The table below lists the formation energy and Debye temperature of 8 crystals that contain silver. All values were calculated with PET-OMat-S in UPET.

```
crystal,structure,formation energy (eV/atom),elastic Debye temperature (K)
CoCu4Ag3,Pmm2,0.2027,251.0
CuAgIr,P3m1,0.1737,296.8
Cu4Ag3Pt,Pmm2,0.0335,252.7
In3Ni2Ag,Cmmm,-0.1027,256.0
CuAg3Pd2Sn2,Pm,-0.1816,183.8
AlIn3Ag4Se8,C2,-0.4742,182.5
SrAg2Se2,P-3m1,-0.8795,175.1
ScAgTeS,P1,-0.8874,147.5
```

Among these crystals, ScAgTeS had the lowest formation energy (−0.8874 eV/atom) and CoCu4Ag3 the highest (0.2027 eV/atom). The formation energy and the Debye temperature tended to rise together: where the formation energy was higher, the Debye temperature was usually higher as well. This did not hold for CoCu4Ag3 and In3Ni2Ag. The formation energy of CoCu4Ag3, 0.2027 eV/atom, exceeded that of In3Ni2Ag, −0.1027 eV/atom, but the Debye temperature of CoCu4Ag3 was lower, at 251.0 K against 256.0 K. Separating the 4 crystals that contain copper from the others gave a mean formation energy of 0.0571 eV/atom for the former and −0.5859 eV/atom for the latter.